Results for crystals that contain copper: formation energy and net spin moment per atom

The table lists the formation energy and net spin moment per atom of 10 crystals that contain copper, which we calculate with PBE in VASP 6.6.1. The column for the mean atomic mass follows from each formula and needs no calculation.

```
crystal              mean atomic mass (u)  formation energy (eV/atom)  net moment per atom (μB)
Co2Cu (I4/mcm)                         60                        0.39                       1.1
Co4NiCu3 (P2)                          61                        0.11                       0.9
Ti5Cr2Cu21 (P-3m1)                     60                        0.11                       0.3
CoNiCuRh (Cm)                          71                        0.09                       0.8
AlCoCu3 (P2_13)                        55                       −0.07                       0.1
Ni2Cu19Pd7 (P4/mmm)                    74                       −0.08                       0.0
Y3CrCu5 (R-3)                          71                       −0.10                       0.4
CuSnO3 (R-3)                           46                       −1.05                       0.0
Cu4SiGeO8 (I-4)                        34                       −1.13                       0.3
InCuF4 (R-3m)                          42                       −1.86                       0.0
```

For the 4 crystals that contain cobalt, the mean net spin moment per atom is 0.7 μB, compared with 0.2 μB for the rest. The net spin moment per atom and the formation energy tend to move together: where the net spin moment per atom is larger, the formation energy is usually higher too. A case that does not fit is the comparison of Cu4SiGeO8 (net spin moment per atom 0.3 μB, formation energy −1.13 eV/atom) with Ni2Cu19Pd7 (net spin moment per atom 0.0 μB, formation energy −0.08 eV/atom), where the larger net spin moment per atom is accompanied by a lower formation energy.